### Calculated formation energy, shear modulus and mean nearest-neighbour distance of crystals that contain phosphorus

This table holds the formation energy, shear modulus and mean nearest-neighbour distance that I calculated for 8 crystals that contain phosphorus. The calculations were done with PET-OMat-S in UPET 0.3.1.

| crystal | structure | formation energy (eV/atom) | shear modulus (GPa) | mean nearest-neighbour distance (Å) |
|---|---|---|---|---|
| Al7InP4N4 | Cm | -0.715 | 59.63 | 2.053 |
| Ga4Sb2AsP | P-42m | -0.209 | 34.37 | 2.514 |
| Al5Sb3AsP | R3m | -0.251 | 31.55 | 2.538 |
| AlIn5As4P2 | Pmm2 | -0.270 | 29.18 | 2.562 |
| Y3BePS4 | P-43m | -1.556 | 29.03 | 2.384 |
| In4CdP4S | R3m | -0.307 | 27.86 | 2.556 |
| TaNbP2 | P-6 | -0.386 | 27.23 | 2.446 |
| AlIn2Sb2P | P3m1 | -0.158 | 23.24 | 2.620 |

Of all the crystals, AlIn2Sb2P has the highest formation energy, at -0.158 eV/atom, and Y3BePS4 has the lowest, at -1.556 eV/atom. Crystals with a larger mean nearest-neighbour distance mostly have a higher formation energy as well. This does not hold for AlIn5As4P2 and Ga4Sb2AsP. Although AlIn5As4P2 has the larger mean nearest-neighbour distance (2.562 Å against 2.514 Å), its formation energy of -0.270 eV/atom is lower than that of Ga4Sb2AsP, -0.209 eV/atom. For the 3 crystals that contain antimony, the formation energy averages -0.206 eV/atom. For all other crystals in the table it averages -0.647 eV/atom.